The table below lists 8 films with (11-20) faces that contain sulfur. For each crystal it gives the band gap, ionisation energy and electron affinity. All values were calculated with AM05 in SIESTA 5.4.2.

```
crystal,crystal structure,film,band gap (eV),ionisation energy (eV),electron affinity (eV)
Cd3Hg3Te2S4(11-20),–,"7 Å, S at the surface",0.8,5.52,4.76
Cd2SeS(11-20),R3m,8.4 Å,1.7,5.89,4.18
ZnCd2SeS2(11-20),P3m1,8.3 Å,2.0,5.84,3.86
NaBiSeS(11-20),R3m,6.1 Å,0.7,4.41,3.72
Hg2TeS(11-20),R3m,4.4 Å,1.7,5.20,3.46
ZnHgS2(11-20),R3m,4.0 Å,2.3,5.72,3.41
Zn3Cd2S5(11-20),R3m,3.9 Å,2.9,6.19,3.28
KYS2(11-20),R-3m,4.0 Å,3.2,5.10,1.92
```

Let us start with the band gap. KYS2(11-20) has the largest band gap in the table, at 3.2 eV. NaBiSeS(11-20) has the smallest, at 0.7 eV. Now compare the band gap with the electron affinity. Crystals with a larger band gap mostly have a smaller electron affinity. This is a tendency, not a strict rule.

Take Cd2SeS(11-20) and NaBiSeS(11-20) as a counterexample. Their band gap values are 1.7 eV and 0.7 eV. Their electron affinity values are 4.18 eV and 3.72 eV. So Cd2SeS(11-20) has the larger band gap, but its electron affinity is larger. The table contains 3 crystals that contain zinc. For these, the mean band gap comes to 2.4 eV. For all others it comes to 1.6 eV.